**Point defects in crystals that contain boron: calculated change in volume per atom, maximum atomic spin moment and distance to the site's neighbours**

In a series of unnamed-code calculations with r2SCAN, the change in volume per atom, maximum atomic spin moment and distance to the site's neighbours were determined for 8 point defects in crystals that contain boron, and the table summarizes the outcome.

```
crystal   crystal structure                      defect  change in volume (%)  max. spin moment of an atom (μB)  mean distance to neighbours (Å)
NaMgBO3                C2/c  Pb-doped, cell of 36 atoms                   6.4                              0.16                            2.636
Co2B                 I4/mcm                       25% P                   5.5                              1.32                            2.198
ThWB4                  Cmmm  Fe-doped, cell of 24 atoms                  -0.8                              2.74                            2.442
B                      R-3m                    2.08% Be                   0.9                              0.25                            1.841
MnB2                 P6/mmm   S-doped, cell of 24 atoms                  10.3                              3.29                            1.891
CoNiB                  Ima2                      25% Mn                   2.5                              3.13                            2.494
AlIn2BN4                I-4  Cd-doped, cell of 40 atoms                   0.1                              0.11                            2.258
AlBN2                  P3m1                      25% Si                   5.9                              0.13                            1.873
```

Across this table, the change in volume per atom and the maximum atomic spin moment show no clear relation to each other. The change in volume per atom of S-doped MnB2, 10.3 %, is the largest in the set, whereas that of Fe-doped ThWB4, -0.8 %, is the smallest.